The values in the table are not measured but calculated: densities for 18 crystals of space group Cmm2, obtained with PBE in VASP. The mean atomic mass is not a result of the calculations. It follows directly from the chemical formula.

```json
[
  {"crystal": "ZrHfSi2O8", "mean atomic mass (u)": 38, "density (g/cm³)": 6.06},
  {"crystal": "ZnCd3Te2Se2", "mean atomic mass (u)": 102, "density (g/cm³)": 5.42},
  {"crystal": "HfSi2PbO8", "mean atomic mass (u)": 47, "density (g/cm³)": 7.40},
  {"crystal": "Ti2VGeO8", "mean atomic mass (u)": 29, "density (g/cm³)": 4.67},
  {"crystal": "TiNbMo2O8", "mean atomic mass (u)": 38, "density (g/cm³)": 5.64},
  {"crystal": "ScAlGa2N4", "mean atomic mass (u)": 33, "density (g/cm³)": 5.57},
  {"crystal": "Ta2Nb2CN3", "mean atomic mass (u)": 75, "density (g/cm³)": 11.28},
  {"crystal": "ZrHfTi2S8", "mean atomic mass (u)": 52, "density (g/cm³)": 4.00},
  {"crystal": "Nb2WMoO8", "mean atomic mass (u)": 49, "density (g/cm³)": 7.04},
  {"crystal": "AlIn3P2N2", "mean atomic mass (u)": 58, "density (g/cm³)": 4.99},
  {"crystal": "Zr3TaGe2C2", "mean atomic mass (u)": 78, "density (g/cm³)": 6.34},
  {"crystal": "MgZn2CdTe2Se2", "mean atomic mass (u)": 85, "density (g/cm³)": 4.87},
  {"crystal": "Al2In2Sb3N", "mean atomic mass (u)": 83, "density (g/cm³)": 5.17},
  {"crystal": "Zn3CdTe2S2", "mean atomic mass (u)": 78, "density (g/cm³)": 4.99},
  {"crystal": "Hf2GeSnO8", "mean atomic mass (u)": 56, "density (g/cm³)": 7.84},
  {"crystal": "SrZrAg2S4", "mean atomic mass (u)": 65, "density (g/cm³)": 4.79},
  {"crystal": "Nb2WMo", "mean atomic mass (u)": 116, "density (g/cm³)": 11.43},
  {"crystal": "TiNbW2O8", "mean atomic mass (u)": 53, "density (g/cm³)": 7.72}
]
```

In this table, the density and the mean atomic mass show no clear relation. Ta2Nb2CN3 and Nb2WMo have nearly the same density (11.28 g/cm³ and 11.43 g/cm³), but clearly different mean atomic masses (75 u and 116 u).